**Crystals of space group P1: volume per atom and longitudinal speed of sound**

We calculate the volume per atom and longitudinal speed of sound of 16 crystals of space group P1 with PET-OMAD-S, using UPET, and collect the results in the table below.

| crystal | volume per atom (Å³) | longitudinal speed of sound (km/s) |
|---|---|---|
| GePbBi2Te5 | 32.9 | 2.59 |
| Mg2ZnCd2HgTe6 | 32.9 | 3.21 |
| InAgTeSe | 23.9 | 3.52 |
| Zn4Cd6Te3SeS6 | 25.1 | 4.00 |
| Zn2Cd3TeSeS3 | 24.6 | 4.05 |
| Zn4Cd6TeSe3S6 | 24.1 | 4.11 |
| Ga7Sb3As2P2 | 24.1 | 4.52 |
| Si5Ge7P16 | 20.0 | 5.09 |
| Ga5InAs2P4 | 21.8 | 5.10 |
| TaNbMo2As8 | 17.1 | 5.31 |
| Al6Ga4In2As3P9 | 21.7 | 5.77 |
| Ta2NbW3C5 | 11.2 | 6.15 |
| ScAlGaBP4 | 18.7 | 6.15 |
| Ta3Nb3P2N4 | 12.4 | 6.41 |
| Si8Ge2SnC | 19.3 | 6.53 |
| TiTaNbCN2 | 11.1 | 6.90 |

The table shows a tendency for volume per atom to fall where longitudinal speed of sound rises. The tendency does not hold for Si8Ge2SnC and Ta2NbW3C5. With 6.53 km/s against 6.15 km/s, Si8Ge2SnC has the higher longitudinal speed of sound, yet its volume per atom (19.3 Å³) is larger than that of Ta2NbW3C5 (11.2 Å³). The 4 crystals that contain niobium have a mean volume per atom of 12.9 Å³, the others one of 24.1 Å³.